## Record of elastic constant C11, elastic constant C33 and elastic constant C13 for crystals of space group P4/nmm

Below: elastic constant C11, elastic constant C33 and elastic constant C13 for 6 crystals of space group P4/nmm, as calculated with r2SCAN+rVV10 in VASP 6.6.1.

\begin{tabular}{lrrr}
\hline
crystal & C11 (GPa) & C33 (GPa) & C13 (GPa) \\
\hline
WO3 & 359 & 216.9 & 95.03 \\
LuHS & 196 & 141.9 & 62.33 \\
LaHS & 159 & 95.9 & 60.49 \\
SnO & 109 & 41.7 & 14.70 \\
SnPbO2 & 90 & 29.9 & 18.52 \\
WSe3 & 79 & 19.6 & 7.81 \\
\hline
\end{tabular}

Ranking the crystals by elastic constant C33 and by elastic constant C11 gave the same list, with no exceptions. WO3 came out with the highest elastic constant C11 (359 GPa), while WSe3 had the lowest elastic constant C11 (79 GPa).